# Sheets that contain zinc and their mean nearest-neighbour distance and band gap

SIESTA 5.4.2 was used with AM05 for all entries. The table holds mean nearest-neighbour distance and band gap. It covers 10 sheets that contain zinc.

```json
[
  {"crystal": "ZnPbO2", "mean nearest-neighbour distance (Å)": 2.096, "band gap (eV)": 2.084},
  {"crystal": "ZnCd3F8", "mean nearest-neighbour distance (Å)": 2.166, "band gap (eV)": 4.021},
  {"crystal": "Zn4GePb3O8", "mean nearest-neighbour distance (Å)": 2.067, "band gap (eV)": 2.059},
  {"crystal": "ZnCl2", "mean nearest-neighbour distance (Å)": 2.475, "band gap (eV)": 4.954},
  {"crystal": "ZnGeO2", "mean nearest-neighbour distance (Å)": 2.013, "band gap (eV)": 1.817},
  {"crystal": "Zn2GePbO4", "mean nearest-neighbour distance (Å)": 2.050, "band gap (eV)": 2.001},
  {"crystal": "ZnCd3I8", "mean nearest-neighbour distance (Å)": 2.928, "band gap (eV)": 2.454},
  {"crystal": "ZnCd3Br8", "mean nearest-neighbour distance (Å)": 2.714, "band gap (eV)": 3.629},
  {"crystal": "ZnCd3Cl8", "mean nearest-neighbour distance (Å)": 2.565, "band gap (eV)": 4.303},
  {"crystal": "Zn4Ge3PbO8", "mean nearest-neighbour distance (Å)": 2.025, "band gap (eV)": 1.935}
]
```

The top value of the band gap belongs to ZnCl2: 4.954 eV. The bottom value belongs to ZnGeO2: 1.817 eV. The mean nearest-neighbour distance tends to follow the band gap. Crystals whose band gap is larger mostly have a mean nearest-neighbour distance that is larger. An exception is ZnCl2 compared with ZnCd3I8. Its band gap is larger: 4.954 eV versus 2.454 eV. Its mean nearest-neighbour distance is smaller: 2.475 Å versus 2.928 Å. 5 of the crystals contain oxygen. Their mean band gap is 1.979 eV. For the others it is 3.872 eV.